Comparison of point defects in crystals that contain niobium by change in volume per atom and distance to the site's neighbours

Listed are 10 point defects in crystals that contain niobium together with their change in volume per atom and distance to the site's neighbours. The numbers come from calculations with PBEsol, run in GPAW 26.7.0.

```json
[
  {"crystal": "NbPdSi", "crystal structure": "Pnma", "defect": "25% Ni", "change in volume (%)": -2.595, "mean distance to neighbours (Å)": 2.35},
  {"crystal": "Ta2NbGe6", "crystal structure": "C222", "defect": "16.7% Si", "change in volume (%)": -1.555, "mean distance to neighbours (Å)": 2.75},
  {"crystal": "TaNb3P4", "crystal structure": "Cm", "defect": "16.7% Mo", "change in volume (%)": -1.327, "mean distance to neighbours (Å)": 2.49},
  {"crystal": "Nb3Sb", "crystal structure": "P4_2/mmc", "defect": "16.7% Ti, −1.6% biaxial strain in the (001) plane", "change in volume (%)": -0.491, "mean distance to neighbours (Å)": 3.01},
  {"crystal": "Nb2AsP", "crystal structure": "Imm2", "defect": "20% Si", "change in volume (%)": 0.649, "mean distance to neighbours (Å)": 2.58},
  {"crystal": "TaNbP2", "crystal structure": "Imm2", "defect": "11.1% Hf", "change in volume (%)": 0.727, "mean distance to neighbours (Å)": 2.56},
  {"crystal": "TiNbAlC", "crystal structure": "P-6m2", "defect": "12.5% Sn", "change in volume (%)": 0.789, "mean distance to neighbours (Å)": 2.97},
  {"crystal": "NbC", "crystal structure": "I4/mmm", "defect": "6.25% S, +1.6% biaxial strain in the (001) plane", "change in volume (%)": 1.387, "mean distance to neighbours (Å)": 2.46},
  {"crystal": "NbSi2", "crystal structure": "P6_222", "defect": "16.7% Sc", "change in volume (%)": 1.481, "mean distance to neighbours (Å)": 2.71},
  {"crystal": "NbAs", "crystal structure": "I4_1md", "defect": "25% Zr", "change in volume (%)": 3.729, "mean distance to neighbours (Å)": 2.66}
]
```

The largest distance to the site's neighbours in the table belongs to Nb3Sb with 16.7% Ti, at 3.01 Å. At the other end, NbPdSi with 25% Ni has the smallest distance to the site's neighbours, at 2.35 Å. There is no clear trend linking the distance to the site's neighbours to the change in volume per atom in this set.